All 12 films that contain hydrogen in the table were calculated in Quantum ESPRESSO 7.5 with PBE, and the minimum direct gap, electron affinity and ionisation energy given are the resulting values. The geometries used here come from an earlier relaxation with PBEsol.

```
crystal          crystal structure                              film  minimum direct gap (eV)  electron affinity (eV)  ionisation energy (eV)
Ca2OsH6(111)                 Fm-3m                            16.5 Å                    2.723                   1.174                   3.803
Si3H(111)                        –   9 Å, H-capped, H at the surface                    1.823                   3.710                   4.825
Sr4H7Br(001)                     –           14 Å, Br at the surface                    3.497                   2.625                   5.905
LaAlH6(11-20)                 R-3m                             6.4 Å                    2.749                   2.920                   5.370
Si3GeH(010)                      –  13 Å, H-capped, H at the surface                    0.690                   3.845                   4.451
Sr2MgH6(10-10)                   –             9 Å, H at the surface                    1.573                   1.262                   2.835
Sr2MgH5I(10-10)                  –             9 Å, I at the surface                    2.048                   3.073                   5.121
Sr4H7F(001)                      –            14 Å, F at the surface                    2.967                   1.167                   4.134
Na2HCl(11-20)                    –            7 Å, Cl at the surface                    3.356                   1.500                   4.828
Ba2PtH6(110)                  Cmce                             8.2 Å                    2.147                   1.670                   3.725
BaH2(001)                     Pnma                             7.8 Å                    2.687                   1.026                   3.712
Cs2HF(11-20)                  R-3m                             8.6 Å                    2.369                   0.767                   3.063
```

In this set, Sr2MgH6(10-10) has the lowest ionisation energy, at 2.835 eV, and Sr4H7Br(001) the highest ionisation energy, at 5.905 eV. A higher ionisation energy tends to go with a larger electron affinity, although not in every case. This does not hold for Sr4H7Br(001) and Si3GeH(010). The ionisation energy of Sr4H7Br(001) is higher (5.905 eV against 4.451 eV), but its electron affinity of 2.625 eV is smaller than the 3.845 eV of Si3GeH(010). Si3H(111) and Na2HCl(11-20) have almost the same ionisation energy (4.825 eV and 4.828 eV), but their electron affinity differs clearly: 3.710 eV against 1.500 eV.